**Screening of crystals of space group R3m: maximum zone-centre phonon frequency without LO shift and elastic constant C11**

For each of 8 crystals of space group R3m, the maximum zone-centre phonon frequency without LO shift and elastic constant C11 given in the table were obtained from PET-OMAD-S calculations carried out with UPET.

| crystal | max. phonon at Γ, no LO shift (cm⁻¹) | C11 (GPa) |
|---|---|---|
| GaInB2N4 | 1154 | 258 |
| TaSiC2 | 753 | 361 |
| TaWSiC | 687 | 206 |
| Li4HgRh2Si | 454 | 155 |
| CdRuSbP | 439 | 65 |
| TiAl2Cu | 324 | 135 |
| Ga2In5As7 | 250 | 94 |
| TiCdBi2 | 183 | 59 |

A positive relation between elastic constant C11 and maximum zone-centre phonon frequency without LO shift is apparent. Crystals whose elastic constant C11 is higher generally have a higher maximum zone-centre phonon frequency without LO shift, though not in every case. One departure from the trend concerns TaSiC2 and GaInB2N4. With 361 GPa against 258 GPa, TaSiC2 has the higher elastic constant C11, but its maximum zone-centre phonon frequency without LO shift (753 cm⁻¹) is lower than that of GaInB2N4 (1154 cm⁻¹). TaSiC2 shows the highest elastic constant C11 in the set, 361 GPa, while the lowest elastic constant C11, 59 GPa, is found for TiCdBi2.